This table gives calculated values of density and volume per atom for 19 crystals of space group C2 that contain selenium. The calculations were done with PET-MAD-S 1.6 in UPET 0.3.1. The mean atomic mass is included for comparison. It follows from the formula rather than from the calculations.

| crystal | density (g/cm³) | volume per atom (Å³) | mean atomic mass (u) |
|---|---|---|---|
| Cd4Hg2Te4SeS | 6.3 | 32.561 | 122.69 |
| HgCdSe2 | 7.5 | 25.979 | 117.74 |
| ZnCdBi4Se8 | 6.7 | 28.988 | 117.53 |
| Mg2Cd2Te3Se | 4.7 | 32.561 | 91.90 |
| ZnIn4CdSe8 | 5.3 | 28.364 | 90.63 |
| Sn4Se7S | 4.7 | 31.194 | 88.31 |
| Al3InHg2Se8 | 5.4 | 26.815 | 87.77 |
| Zn6Te4SeS | 5.4 | 25.888 | 84.48 |
| Ga2Ag2Se3S | 5.4 | 23.852 | 78.02 |
| SiSnSe4 | 4.1 | 31.336 | 77.11 |
| Al2In2Se5S | 5.2 | 22.491 | 71.05 |
| Sn2SeS3 | 3.9 | 29.055 | 68.76 |
| ZnCu2SnSe2S2 | 5.2 | 21.459 | 66.66 |
| In2Cu2SeS3 | 5.0 | 21.988 | 66.49 |
| Al2In2Se3S3 | 4.8 | 21.378 | 61.67 |
| GeSeS | 3.9 | 26.163 | 61.22 |
| Ge2SeS3 | 3.5 | 25.252 | 53.40 |
| Al2In2SeS5 | 4.3 | 20.274 | 52.29 |
| Sc2Cu2SeS3 | 3.8 | 21.584 | 49.02 |

Of the crystals in the table, HgCdSe2 has the highest density, at 7.5 g/cm³, and Ge2SeS3 has the lowest, at 3.5 g/cm³. As a rule, crystals with a higher mean atomic mass also have a higher density, though there are exceptions. Compared with Ga2Ag2Se3S, Mg2Cd2Te3Se has the higher mean atomic mass (91.90 u against 78.02 u), yet its density of 4.7 g/cm³ is lower than the 5.4 g/cm³ of Ga2Ag2Se3S. Mg2Cd2Te3Se has heavier atoms than Ga2Ag2Se3S, yet it is the less dense of the two. Its atoms take up more room, at 32.561 Å³ compared with 23.852 Å³, and since density is mean atomic mass over volume per atom, that is enough to account for it. Among the crystals in the table, 3 contain mercury. Their mean density is 6.4 g/cm³, whereas the mean for the others is 4.7 g/cm³.